### Band gap and mean nearest-neighbour distance for a set of films with (101) faces

I ran r2SCAN+D3(BJ) calculations in the unnamed plane-wave code for 8 films with (101) faces. The table gives the resulting band gap and mean nearest-neighbour distance for each of them.

```json
[
  {"crystal": "BeO(101)", "crystal structure": "P4_2/mnm", "film": "9.3 Å", "band gap (eV)": 6.2, "mean nearest-neighbour distance (Å)": 1.558},
  {"crystal": "SiO2(101)", "crystal structure": "rutile", "film": "9.0 Å", "band gap (eV)": 4.9, "mean nearest-neighbour distance (Å)": 1.677},
  {"crystal": "ZrO2(101)", "crystal structure": "–", "film": "15 Å, O at the surface", "band gap (eV)": 4.2, "mean nearest-neighbour distance (Å)": 2.072},
  {"crystal": "Zr5S2O8(101)", "crystal structure": "–", "film": "15 Å, S at the surface", "band gap (eV)": 2.6, "mean nearest-neighbour distance (Å)": 2.164},
  {"crystal": "Zr5Se2O8(101)", "crystal structure": "–", "film": "15 Å, Se at the surface", "band gap (eV)": 1.6, "mean nearest-neighbour distance (Å)": 2.183},
  {"crystal": "SnO2(101)", "crystal structure": "rutile", "film": "10.8 Å", "band gap (eV)": 1.3, "mean nearest-neighbour distance (Å)": 2.022},
  {"crystal": "NbRh(101)", "crystal structure": "P4/mmm", "film": "9.1 Å", "band gap (eV)": 0.0, "mean nearest-neighbour distance (Å)": 2.682},
  {"crystal": "Cu2PS4(101)", "crystal structure": "I-42m", "film": "13.8 Å", "band gap (eV)": 0.0, "mean nearest-neighbour distance (Å)": 2.100}
]
```

On the whole, mean nearest-neighbour distance falls as band gap rises in this table, though not in every case. Among the exceptions I count Zr5S2O8(101) and SnO2(101). Here the crystal with the larger band gap, Zr5S2O8(101) (2.6 eV against 1.3 eV), has the larger mean nearest-neighbour distance (2.164 Å against 2.022 Å).